The effective hole mass and volume per atom of 17 crystals that contain scandium were computed with PBEsol. Quantum ESPRESSO was used for all runs, and the table shows the results.

```
crystal	hole mass (mₑ)	volume per atom (Å³)
Sc2GaInS6 (R3)	0.521	20.350
RbScTiO4 (I4mm)	3.697	14.819
Y2ScInN4 (R-3m)	0.544	13.060
Y3Sc2InN6 (P2/m)	0.458	13.002
ScInO3 (C2/m)	2.668	12.500
ScInN2 (P4/nmm)	0.482	11.841
YSc3GaInN6 (Cm)	0.599	11.718
YScAlInN4 (Pmm2)	0.587	11.620
NaScO2 (R-3m)	0.973	11.602
Sc3AlIn2N6 (Cm)	0.732	11.196
Sc8AlInN10 (P4/m)	0.412	11.048
Sc5GaN6 (C2/m)	0.396	10.886
ScAl4BN6 (P3m1)	1.082	10.345
ScBN2 (P3m1)	0.974	9.961
YScAl4N6 (Pm)	0.433	9.947
Sc2Al3GaN6 (Cm)	0.555	9.521
ScAl5N6 (C2/m)	0.553	8.795
```

The volume per atom does not follow the effective hole mass in any clear way here. At the top of the range in volume per atom is Sc2GaInS6, with 20.350 Å³. At the bottom is ScAl5N6, with 8.795 Å³. The mean volume per atom is 10.995 Å³ for the 13 crystals that contain nitrogen, and 14.818 Å³ for the others.